### Computed mean nearest-neighbour distance and surface energy of selected films that contain oxygen

For 9 films that contain oxygen, the mean nearest-neighbour distance and surface energy were calculated with PET-OMat-S, using UPET 0.3.1, and are listed in the table.

| crystal | crystal structure | film | mean nearest-neighbour distance (Å) | surface energy (J/m²) |
|---|---|---|---|---|
| NaScO2(11-20) | R-3m | 4.7 Å | 2.1270 | 1.6 |
| VAlO3(0001) | R-3 | 9.1 Å | 1.9048 | 1.4 |
| ZnBi2O6(001) | P4_2/mnm | 5.0 Å | 2.0229 | 1.5 |
| Mg3ZnO4(11-20) | R-3m | 4.5 Å | 2.0596 | 2.0 |
| Ti2O(10-10) | CdI2 type | 7.7 Å | 2.0751 | 2.1 |
| HfO2(100) | P4_2/nmc | 9.0 Å | 2.0549 | 1.5 |
| V2Cd2O7(110) | C2/m | 16.3 Å | 1.8338 | 0.4 |
| Zr3VO8(001) | Immm | 6.8 Å | 1.9658 | 0.5 |
| HfTiO4(100) | I-4m2 | 5.9 Å | 1.9018 | 0.8 |

Crystals with a larger mean nearest-neighbour distance tend to have a higher surface energy as well. Compare NaScO2(11-20) with Mg3ZnO4(11-20): the mean nearest-neighbour distance is 2.1270 Å for NaScO2(11-20) and 2.0596 Å for Mg3ZnO4(11-20), so NaScO2(11-20) has the larger mean nearest-neighbour distance. Its surface energy, however, is lower, 1.6 J/m² against 2.0 J/m². The 3 crystals that contain vanadium have a mean surface energy of 0.8 J/m², while the others have a mean of 1.6 J/m². Among these crystals, Ti2O(10-10) has the highest surface energy (2.1 J/m²) and V2Cd2O7(110) the lowest (0.4 J/m²).